The following data cover 8 point defects in crystals that contain nitrogen. Their gap between filled and empty levels, maximum shift of a host atom and defect formation energy were calculated with PBEsol, using VASP 6.6.1.

```
crystal     crystal structure                                               defect  gap between filled and empty levels (eV)  max. shift of a host atom (Å)  defect formation energy (eV)
ScAlN2                 P4/mmm  N vacancy (next to 2 Al and 4 Sc), cell of 31 atoms                                      0.00                            0.1                          3.69
GaIn2N3                  P3m1    In-on-Ga antisite (site 2 of 2), cell of 36 atoms                                      0.00                            0.2                          0.69
Li3N                   P6/mmm                    Li interstitial, cell of 33 atoms                                      0.00                            0.4                          0.87
Ge3N4                   I-43d                    Li interstitial, cell of 29 atoms                                      0.00                            0.2                          2.38
Al2Ga3InN6               P3m1    In-on-Ga antisite (site 1 of 3), cell of 36 atoms                                      0.92                            0.2                          1.50
Y2Sc2InN5                  Cm    In-on-Sc antisite (site 2 of 2), cell of 30 atoms                                      1.16                            0.1                          4.30
Si2N2O                 Cmc2_1                    Si interstitial, cell of 31 atoms                                      2.25                            0.6                          5.08
AlGa5N6                    Cm    Al-on-Ga antisite (site 3 of 5), cell of 24 atoms                                      2.34                            0.0                         -1.75
```

There is no evident connection here between maximum shift of a host atom and gap between filled and empty levels.